## Calculated formation energy and maximum zone-centre phonon frequency without LO shift, crystals that contain zinc

Calculated values of formation energy and maximum zone-centre phonon frequency without LO shift for 10 crystals that contain zinc are given below. All runs used PBEsol in the unnamed code.

```
crystal	structure	formation energy (eV/atom)	max. phonon at Γ, no LO shift (cm⁻¹)
ZnCu	CsCl type	-0.098	210.2
ZnGaAu	half-Heusler	-0.197	157.2
ZnAu	CsCl type	-0.224	143.9
ZnAl4Ni	I422	-0.231	334.9
ZnNi	CsCl type	-0.255	251.7
ZnCdSe2	R-3m	-0.433	165.9
Sr3ZnO	Pm-3m	-1.112	224.8
ZnCdO2	P-4m2	-1.212	494.8
Zn2CdWO6	Imm2	-1.459	841.6
TiZn2PbO6	R3	-1.746	661.9
```

The formation energy was highest for ZnCu (-0.098 eV/atom) and lowest for TiZn2PbO6 (-1.746 eV/atom). Crystals with a higher formation energy mostly had a lower maximum zone-centre phonon frequency without LO shift. One case ran the other way: ZnCu, with the higher formation energy (-0.098 eV/atom against -0.224 eV/atom for ZnAu), had a maximum zone-centre phonon frequency without LO shift of 210.2 cm⁻¹, higher than the 143.9 cm⁻¹ of ZnAu. The comparison of ZnAl4Ni with ZnCdSe2 likewise gave an exception. With -0.231 eV/atom, ZnAl4Ni had the higher formation energy (-0.433 eV/atom for ZnCdSe2), but its maximum zone-centre phonon frequency without LO shift (334.9 cm⁻¹) was higher than that of ZnCdSe2 (165.9 cm⁻¹). Mean formation energy: -1.382 eV/atom for the 4 crystals that contain oxygen, -0.240 eV/atom for the others.